### Maximum gap near the Fermi level and maximum shift of a host atom in a set of lithium interstitials

The maximum gap near the Fermi level and maximum shift of a host atom tabulated here were calculated for 14 lithium interstitials. The calculations used r2SCAN+rVV10 and were run in the unnamed plane-wave code.

| crystal | crystal structure | defect | max. gap near the Fermi level (eV) | max. shift of a host atom (Å) |
|---|---|---|---|---|
| ZrHfGe2O8 | I-4 | Li interstitial, cell of 25 atoms | 4.791 | 0.18 |
| In2O3 | Pbcn | Li interstitial, cell of 41 atoms | 1.532 | 0.41 |
| ZrO2 | P4_2/nmc | Li interstitial, cell of 25 atoms | 4.351 | 0.25 |
| LiAsSe2 | C2/m | Li interstitial, cell of 33 atoms | 0.218 | 0.31 |
| MoS2 | P6_3/mmc | Li interstitial, cell of 25 atoms | 0.917 | 0.94 |
| Si3N4 | P6_3/m | Li interstitial, cell of 43 atoms | 4.878 | 0.06 |
| MgO | rock salt | Li interstitial, cell of 55 atoms | 5.714 | 0.23 |
| SnC | P6_3mc | Li interstitial, cell of 49 atoms | 1.017 | 0.09 |
| KMgF3 | cubic perovskite | Li interstitial, cell of 41 atoms | 8.242 | 0.35 |
| Sc3Al3GaIn4BN12 | P3 | Li interstitial, cell of 25 atoms | 1.257 | 0.23 |
| Mg6NiO8 | Fm-3m | Li interstitial, cell of 61 atoms | 0.646 | 0.27 |
| Na7Al3O8 | P-1 | Li interstitial, cell of 37 atoms | 3.550 | 1.44 |
| Ga3In2N5 | R3m | Li interstitial, cell of 31 atoms | 0.642 | 0.12 |
| MnNiHO3 | Cmc2_1 | Li interstitial, cell of 25 atoms | 1.179 | 0.25 |

The maximum shift of a host atom and the maximum gap near the Fermi level do not appear to be related in any consistent way here.